Computed density, band gap and formation energy for crystals that contain bromine

The following table holds 16 crystals that contain bromine together with their density, band gap and formation energy, all calculated by me with PBEsol in VASP.

```
crystal,structure,density (g/cm³),band gap (eV),formation energy (eV/atom)
Cs2AgBiBr6,P4/mmm,4.896,0.000,-1.2056
MnGaSe2Br,P2/m,5.100,0.000,-0.3058
AgS4Br,I4_1/a,3.487,0.000,0.2455
Cs2InHgBr6,P4/mmm,5.053,0.000,-1.2656
Cs4LiFeBr8,P4/mmm,3.445,0.000,-1.4039
NaBr2Cl,P4/mmm,2.878,1.051,-0.9532
CsPbBr3,cubic perovskite,4.758,1.430,-1.3982
Cs2CdPbBr3Cl3,R3m,4.549,2.016,-1.4637
Cs12Br5Cl3O2,R32,4.018,2.093,-1.7232
ThPbI2Br4,Cc,5.425,2.731,-1.4155
LaCBrN2,P2_1/m,5.236,3.256,-1.2491
NaMgHBr2,P2/m,3.326,3.498,-1.1416
Ca4IBr7,Cm,3.560,3.906,-2.1259
RbKIBr,P4/mmm,3.269,3.989,-1.7263
Cs3Br2Cl,P-3m1,4.460,4.647,-1.9241
Na3Li3Br2Cl4,C2/m,2.643,4.795,-1.7708
```

In this table AgS4Br has the highest formation energy, 0.2455 eV/atom, and Ca4IBr7 the lowest, −2.1259 eV/atom. The band gap and the formation energy tend to move in opposite directions: where the band gap is larger, the formation energy is mostly lower. One counterexample is NaMgHBr2 compared with Cs4LiFeBr8. Its band gap is larger (3.498 eV versus 0.000 eV), while its formation energy is higher (−1.1416 eV/atom versus −1.4039 eV/atom).